# Crystals of space group Cm: calculated effective electron mass, density and volume per atom

The following table reports the effective electron mass, density and volume per atom of 8 crystals of space group Cm. All values were computed at the r2SCAN+SOC level with the unnamed plane-wave code.

| crystal | electron mass (mₑ) | density (g/cm³) | volume per atom (Å³) |
|---|---|---|---|
| BeCu2SiSeS3 | 0.420 | 4.068 | 17.3 |
| ZnCu2SiSeS3 | 0.213 | 4.406 | 18.6 |
| CaCu2SiSeS3 | 0.379 | 3.776 | 20.4 |
| ZnHgSe2 | 0.045 | 6.818 | 25.8 |
| Al2GaSb2As | 0.200 | 4.539 | 27.0 |
| ZnCd2HgSe4 | 0.068 | 6.133 | 27.3 |
| Zn3In3As2PTe3 | 0.056 | 5.442 | 28.1 |
| Al2InSb2As | 0.092 | 4.682 | 28.8 |

Crystals with a larger effective electron mass tend to have a lower density. Not all crystals follow this pattern. The effective electron mass is larger for BeCu2SiSeS3 (0.420 mₑ) than for CaCu2SiSeS3 (0.379 mₑ), whereas the density of BeCu2SiSeS3 (4.068 g/cm³) is higher than that of CaCu2SiSeS3 (3.776 g/cm³).